**Density and mean nearest-neighbour distance of crystals of two elements**

Using VASP with GAM, we computed the density and mean nearest-neighbour distance of 9 crystals of two elements. The table summarizes the results.

| crystal | structure | density (g/cm³) | mean nearest-neighbour distance (Å) |
|---|---|---|---|
| CO2 | I-42d | 3.2 | 1.391 |
| RuO2 | rutile | 6.8 | 1.968 |
| MoN | rock salt | 8.9 | 2.168 |
| PbO2 | Pa-3 | 9.6 | 2.241 |
| NiSi2 | fluorite | 5.1 | 2.306 |
| TiCu | P4/nmm | 6.2 | 2.630 |
| ScP | rock salt | 3.4 | 2.645 |
| In2Ru | P4/mmm | 8.2 | 2.795 |
| SiSn3 | I-42d | 6.3 | 2.812 |

Within this set, mean nearest-neighbour distance and density appear unrelated. The highest density in the table belongs to PbO2 (9.6 g/cm³), the lowest to CO2 (3.2 g/cm³).